# Computed density, band gap and mean nearest-neighbour distance for a set of crystals of space group R-3m that contain silicon

We report the density, band gap and mean nearest-neighbour distance of 6 crystals of space group R-3m that contain silicon, calculated at the AM05 level with VASP. The mean atomic mass listed in the table is obtained from the composition alone and not from the calculations.

```json
[
  {"crystal": "NiRuSi4", "mean atomic mass (u)": 45, "density (g/cm³)": 5.455, "band gap (eV)": 0.000, "mean nearest-neighbour distance (Å)": 2.3466},
  {"crystal": "SiSn4", "mean atomic mass (u)": 101, "density (g/cm³)": 5.223, "band gap (eV)": 0.000, "mean nearest-neighbour distance (Å)": 2.6989},
  {"crystal": "SiGe4", "mean atomic mass (u)": 64, "density (g/cm³)": 4.703, "band gap (eV)": 0.273, "mean nearest-neighbour distance (Å)": 2.4311},
  {"crystal": "SiGe", "mean atomic mass (u)": 50, "density (g/cm³)": 3.885, "band gap (eV)": 0.393, "mean nearest-neighbour distance (Å)": 2.3990},
  {"crystal": "SiC4", "mean atomic mass (u)": 15, "density (g/cm³)": 3.365, "band gap (eV)": 0.619, "mean nearest-neighbour distance (Å)": 1.6045},
  {"crystal": "CaSi2", "mean atomic mass (u)": 32, "density (g/cm³)": 2.431, "band gap (eV)": 0.000, "mean nearest-neighbour distance (Å)": 2.6230}
]
```

On the whole, the data show a positive tendency, with a larger mean nearest-neighbour distance mostly found alongside a higher mean atomic mass. One exception is SiGe relative to CaSi2. The mean atomic mass is 50 u for SiGe and 32 u for CaSi2, but the mean nearest-neighbour distance of SiGe, 2.3990 Å, is smaller than the 2.6230 Å of CaSi2.

Band gaps from AM05 are usually underestimated in comparison with measurement.